# Point defects in crystals that contain strontium: distance to the site's neighbours, change in volume per atom and maximum atomic spin moment

This brief covers 8 point defects in crystals that contain strontium. For each, it gives distance to the site's neighbours, change in volume per atom and maximum atomic spin moment. The values come from PBEsol calculations run in VASP.

```
crystal     crystal structure                      defect  mean distance to neighbours (Å)  change in volume (%)  max. spin moment of an atom (μB)
BaSrLi2F6              P4/mmm                    12.5% Cd                            2.255                   7.0                             0.245
SrO                 rock salt  As-doped, cell of 32 atoms                            2.818                   5.1                             0.311
SrCo2P2                I4/mmm                      10% Sb                            2.466                   3.1                             0.411
SrWO4                  I4_1/a                     6.25% N                            1.849                   0.5                             0.467
Ba2SrTi3O9               Amm2                     11.1% N                            1.995                   2.1                             0.497
Sr2TiRuO6                I4/m                     16.7% F                            2.138                   2.5                             0.614
SrCu2O2              I4_1/amd                    12.5% Co                            1.784                   0.2                             1.742
Sr2Co2O5               P4/mmm                       10% N                            1.761                   0.2                             2.009
```

The trend is positive. A larger change in volume per atom usually comes with a larger distance to the site's neighbours. Compare BaSrLi2F6 with 12.5% Cd with As-doped SrO. The change in volume per atom of BaSrLi2F6 with 12.5% Cd is larger, at 7.0 % against 5.1 %. The distance to the site's neighbours of BaSrLi2F6 with 12.5% Cd is smaller, at 2.255 Å against 2.818 Å. This breaks the trend. As-doped SrO has the largest distance to the site's neighbours in the table: 2.818 Å. Sr2Co2O5 with 10% N has the smallest: 1.761 Å.